Band gap, volume per atom and Debye temperature across crystals that contain sodium

For this table we took 17 crystals that contain sodium and ran PBEsol calculations in Quantum ESPRESSO to get their band gap, volume per atom and Debye temperature. The mean atomic mass was simply worked out from each formula and was not part of the calculated results.

```
crystal          structure  band gap (eV)  mean atomic mass (u)  volume per atom (Å³)  elastic Debye temperature (K)
NaLiSe              P4/nmm            2.4                    36                  19.7                         316.52
Na3LiCl4             Pm-3m            5.2                    27                  20.8                         331.44
NaCdCl3   cubic perovskite            1.7                    48                  27.1                         226.69
NaLiN2O6               R-3            3.0                    15                  10.9                         429.67
K3NaI4               Pm-3m            3.5                    81                  40.5                         136.92
Na2Se         antifluorite            2.0                    42                  26.0                         266.83
KNa3Cl4              Pm-3m            4.7                    31                  24.5                         284.05
Na4HF3               Pm-3m            5.2                    19                  12.6                         481.52
KNa3H4               Pm-3m            2.8                    14                  16.1                         437.29
NaSrAs        half-Heusler            1.3                    62                  30.3                         241.97
Cs3NaCl4             Pm-3m            4.1                    70                  37.9                         151.39
KNa3O2               Pn-3m            1.5                    23                  16.2                         323.43
Na3P              P6_3/mmc            0.4                    25                  23.1                         337.73
Rb3NaBr4             Pm-3m            3.8                    75                  37.4                         148.82
NaNbO3    cubic perovskite            1.6                    33                  12.2                         709.46
NaAuTe            P6_3/mmc            0.0                   116                  26.1                         150.37
Na2S          antifluorite            2.4                    26                  23.0                         362.93
```

Looking down the Debye temperature column, NaNbO3 came out on top with 709.46 K, while K3NaI4 was at the other end with 136.92 K. We saw volume per atom run against Debye temperature in the main, so that a higher Debye temperature usually went with a smaller volume per atom. An exception we marked was Na3P. Its Debye temperature of 337.73 K was higher than the 316.52 K of NaLiSe, but its volume per atom of 23.1 Å³ came out larger than the 19.7 Å³ of NaLiSe. Among the 3 crystals that contain oxygen, the average Debye temperature was 487.52 K, against 276.75 K among all the others.

With PBEsol, calculated band gaps usually come out smaller than the measured values.